Crystals of space group Cm compared by volume per atom, formation energy and density

We calculated the volume per atom, formation energy and density of 10 crystals of space group Cm with PBE in VASP, and the table summarizes the results. The mean atomic mass is included for reference. It is fixed by the formula, not computed.

| crystal | volume per atom (Å³) | formation energy (eV/atom) | density (g/cm³) | mean atomic mass (u) |
|---|---|---|---|---|
| Ga3In3Sb4AsP | 30.2 | -0.15 | 5.24 | 95.55 |
| Al2GaIn9As12 | 28.1 | -0.27 | 5.06 | 85.67 |
| Ga2In3As5 | 27.2 | -0.27 | 5.25 | 85.85 |
| Sn5SbAs6 | 26.3 | 0.02 | 6.13 | 97.07 |
| AlGaSbP | 25.1 | -0.28 | 4.12 | 62.36 |
| Si11Ge | 20.7 | 0.01 | 2.55 | 31.80 |
| ZrNb3O8 | 14.2 | -2.71 | 4.86 | 41.49 |
| Nb4C4N | 12.0 | -0.30 | 6.65 | 48.19 |
| Si6GeC5 | 11.9 | 0.02 | 3.49 | 25.10 |
| Sc4AlInBN7 | 11.2 | -1.04 | 4.56 | 30.75 |

The volume per atom and the mean atomic mass tend to go together in this table: a larger volume per atom usually comes with a higher mean atomic mass. The trend does not hold for Al2GaIn9As12 and Sn5SbAs6. The volume per atom is 28.1 Å³ for Al2GaIn9As12 and 26.3 Å³ for Sn5SbAs6, while the mean atomic mass is 85.67 u and 97.07 u respectively, so the mean atomic mass of Al2GaIn9As12 is lower. Si11Ge is a further exception. Its volume per atom is larger than that of Nb4C4N (20.7 Å³ against 12.0 Å³), yet its mean atomic mass is lower than that of Nb4C4N (31.80 u against 48.19 u). Of the crystals in the table, 4 contain arsenic. Their mean volume per atom is 27.9 Å³, while the others average 15.8 Å³.